Results for crystals of space group I4/mmm that contain oxygen: band gaps

Calculations with TASK in VASP yield the band gaps for 9 crystals of space group I4/mmm that contain oxygen. These values make up the table. The calculations start from structures relaxed with another method, r2SCAN. Unlike the other columns, the mean atomic mass requires no calculation beyond the formula.

| crystal | band gap (eV) | mean atomic mass (u) |
|---|---|---|
| Pb4Bi2O | 0.0 | 180 |
| Cd4Bi2O | 0.0 | 126 |
| Ba2PdPbO4 | 0.0 | 82 |
| Mg4Bi2O | 1.3 | 76 |
| Ca4Bi2O | 1.9 | 85 |
| Ti3Bi4O12 | 2.4 | 62 |
| Ba3PdO4 | 2.5 | 73 |
| Sr2TiO4 | 2.9 | 41 |
| Ba2SnO4 | 4.2 | 65 |

- The mean atomic mass mostly falls as the band gap rises.
- The tendency does not hold for Ca4Bi2O and Ba2PdPbO4. Although the band gap is larger for Ca4Bi2O, at 1.9 eV compared with 0.0 eV, its mean atomic mass of 85 u is higher than the 82 u of Ba2PdPbO4.
- Of the crystals in the table, 5 contain bismuth. Their band gap averages 1.1 eV, against 2.4 eV for the others.